## Density and lattice parameter a of crystals of space group P2 that contain oxygen

The density and lattice parameter a shown for these 16 crystals of space group P2 that contain oxygen are calculated values, obtained with r2SCAN in VASP. Mean atomic masses are fixed by the formula alone and are not outputs of the calculations.

```
crystal     mean atomic mass (u)  density (g/cm³)  a (Å)
Hf2N2O                        80           10.757  5.753
HfTiNbMoO8                    45            5.810  5.550
HfTi2SnO8                     43            5.702  5.464
Hf2TiVO8                      49            6.467  5.448
HfSiGeO6                      42            3.864  5.313
ZrSiGeO6                      32            2.918  5.313
TiSiGeO6                      27            2.713  5.276
HfNbSi2O8                     38            5.853  5.189
LuYTaNbO8                     55            7.632  5.090
LaTiTaNbO8                    49            6.411  5.064
LuScTaNbO8                    52            7.116  4.925
MgCdMo2O8                     38            5.384  4.859
TaNbIn2O8                     53            7.197  4.855
WSiGeO6                       42            4.409  4.602
SiSn3O8                       43            6.582  4.579
SiGe3O8                       31            5.896  4.256
```

Across the table, lattice parameters a run from 4.256 Å for SiGe3O8 to 5.753 Å for Hf2N2O. No clear link between mean atomic mass and lattice parameter a emerges from these rows.